The table lists lattice parameter a, Young's modulus, transverse speed of sound and Poisson's ratio for 9 crystals with the cubic perovskite structure, calculated with LDA in Quantum ESPRESSO.

```
crystal,a (Å),Young's modulus (GPa),transverse speed of sound (km/s),Poisson's ratio
CsCaCl3,5.244,43.6,2.30,0.28
RbCaCl3,5.215,39.7,2.38,0.29
BaZrO3,4.154,260.3,4.03,0.25
BaNbO3,4.049,268.9,3.89,0.28
KTaO3,3.955,340.8,4.34,0.24
NaTaO3,3.900,309.9,4.16,0.27
PbGeO3,3.805,304.9,3.52,0.24
LiSrH3,3.698,120.7,4.13,0.10
SiPbO3,3.673,351.1,3.84,0.25
```

A larger lattice parameter a tends to go with a higher Poisson's ratio in this set. KTaO3 and SiPbO3 go against this: KTaO3 has the larger lattice parameter a (3.955 Å against 3.673 Å), yet its Poisson's ratio is lower, 0.24 against 0.25. Similar lattice parameter a does not mean similar Poisson's ratio: LiSrH3 and SiPbO3 have 3.698 Å and 3.673 Å, yet 0.10 and 0.25.